Calculated lattice parameter c and mean nearest-neighbour distance of crystals of the CdI2 type that contain cobalt

For 8 crystals of the CdI2 type that contain cobalt, the lattice parameter c and mean nearest-neighbour distance come from calculations with EAM in LAMMPS. The table collects them. The mean atomic mass column is not computed. It is fixed by the chemical formula.

```
crystal   c (Å)  mean atomic mass (u)  mean nearest-neighbour distance (Å)
Co2Ni    6.1287                  58.9                               2.4998
Co2Cu    6.2012                  60.5                               2.5026
FeCo2    6.1627                  57.9                               2.5131
CoCu2    6.2471                  62.0                               2.5323
Co2Pt    6.2779                 104.3                               2.5332
Co2Pd    6.3384                  74.8                               2.5397
Co2Ag    6.4647                  75.2                               2.5477
CoAg2    6.7694                  91.6                               2.7018
```

As a tendency, the mean nearest-neighbour distance is larger in crystals whose lattice parameter c is larger. Co2Cu and FeCo2 go against this. Co2Cu has a larger lattice parameter c (6.2012 Å against 6.1627 Å), yet its mean nearest-neighbour distance is smaller (2.5026 Å against 2.5131 Å). Only one element differs along Co2Ni 6.1287 Å, Co2Pd 6.3384 Å, Co2Pt 6.2779 Å, each time one row further down the group. The lattice parameter c goes up at some steps and down at others.